Below are 8 crystals that contain silicon with their elastic constant C13, transverse speed of sound, volume per atom and minimum direct gap. All values were calculated with PBE using CP2K 2026.2. Calculated with PBE, volumes typically come out a bit larger than measured values, so the densities are a bit too low.

| crystal | structure | C13 (GPa) | transverse speed of sound (km/s) | volume per atom (Å³) | minimum direct gap (eV) |
|---|---|---|---|---|---|
| SiSn | wurtzite | 19.5 | 3.0 | 28.2 | 0.167 |
| SiSn | R-3m | 22.4 | 2.9 | 28.1 | 0.404 |
| SiGeS4 | I-4 | 22.3 | 2.5 | 24.0 | 2.375 |
| Si2Ge | I-4m2 | 48.8 | 4.2 | 21.5 | 0.625 |
| SiPbC2 | I-42d | 94.7 | 3.8 | 14.2 | 1.430 |
| SiSnC2 | I-42d | 103.5 | 4.9 | 13.2 | 1.445 |
| ZrHfTiSiO8 | I-4m2 | 136.2 | 3.6 | 11.7 | 3.612 |
| SnSiO4 | I-4m2 | 125.5 | 3.6 | 11.6 | 2.220 |

ZrHfTiSiO8 comes out on top for elastic constant C13 with 136.2 GPa, while SiSn (wurtzite) sits at the bottom with 19.5 GPa. In most cases, the crystals with a larger volume per atom show a lower elastic constant C13. SiSn (R-3m) doesn't follow this tendency: its volume per atom is larger than that of SiGeS4 (28.1 Å³ against 24.0 Å³), yet its elastic constant C13 is higher (22.4 GPa against 22.3 GPa).